## Band gap, mean nearest-neighbour distance, lattice parameter c and lattice parameter b for crystals of space group P2/c: calculated values

The table below gives the band gap, mean nearest-neighbour distance, lattice parameter c and lattice parameter b of 8 crystals of space group P2/c, as calculated with LDA in SIESTA.

| crystal | band gap (eV) | mean nearest-neighbour distance (Å) | c (Å) | b (Å) |
|---|---|---|---|---|
| Zr4CN | 0.00 | 2.235 | 5.7226 | 6.401 |
| Hf4CN | 0.00 | 2.201 | 5.6036 | 6.289 |
| Ti4CN | 0.00 | 2.048 | 5.2521 | 5.852 |
| YTaO4 | 3.92 | 1.962 | 5.2386 | 5.341 |
| NbInO4 | 3.14 | 1.950 | 5.1109 | 5.751 |
| ScTaO4 | 4.09 | 1.938 | 5.0526 | 5.605 |
| ZnWO4 | 2.79 | 1.865 | 4.8721 | 5.641 |
| SnPb | 0.00 | 3.041 | 4.4578 | 8.506 |

The lattice parameter b ranges from 5.341 Å for YTaO4 to 8.506 Å for SnPb. The band gap and the lattice parameter b broadly run in opposite directions: the crystals with a larger band gap mostly have a smaller lattice parameter b. This does not hold for NbInO4 and ZnWO4. The band gap of NbInO4 is larger (3.14 eV against 2.79 eV), but its lattice parameter b is larger, at 5.751 Å against 5.641 Å. When one element is exchanged for heavier members of the same group, as in Ti4CN 5.852 Å, Zr4CN 6.401 Å, Hf4CN 6.289 Å, the lattice parameter b does not rise or fall throughout. A mean lattice parameter b of 5.585 Å is found for the 4 crystals that contain oxygen, compared with 6.762 Å for the rest.